Overview of band gaps in crystals that contain bromine

This page collects the band gaps of 7 crystals that contain bromine, as calculated with MS2 in GPAW 26.7.0. The crystal structures were relaxed beforehand with PBE. Unlike the other columns, the mean atomic mass comes straight from the formula rather than from the calculations.

\begin{tabular}{lrrr}
\hline
crystal & structure & band gap (eV) & mean atomic mass (u) \\
\hline
RbPbIBr2 & P4/mmm & 1.509 & 115.88 \\
RbSnIBr2 & P4/mmm & 0.327 & 98.18 \\
RbGeIBr2 & P4/mmm & 0.483 & 88.96 \\
TaBrN & Cmmm & 0.000 & 91.62 \\
WBrN & Cmmm & 0.000 & 92.58 \\
CsPbBr3 & Amm2 & 2.026 & 115.96 \\
Cs2SnPbBr6 & P4/mmm & 1.149 & 107.12 \\
\hline
\end{tabular}

Replacing one element by the one below it in its group gives the series RbGeIBr2 0.483 eV, RbSnIBr2 0.327 eV, RbPbIBr2 1.509 eV, and the band gap follows no consistent direction. Broadly speaking, crystals whose band gap is larger mostly have a higher mean atomic mass too. Comparing RbGeIBr2 and WBrN shows an exception. The band gap is larger for RbGeIBr2 (0.483 eV) than for WBrN (0.000 eV). The mean atomic mass, however, is lower for RbGeIBr2 (88.96 u) than for WBrN (92.58 u).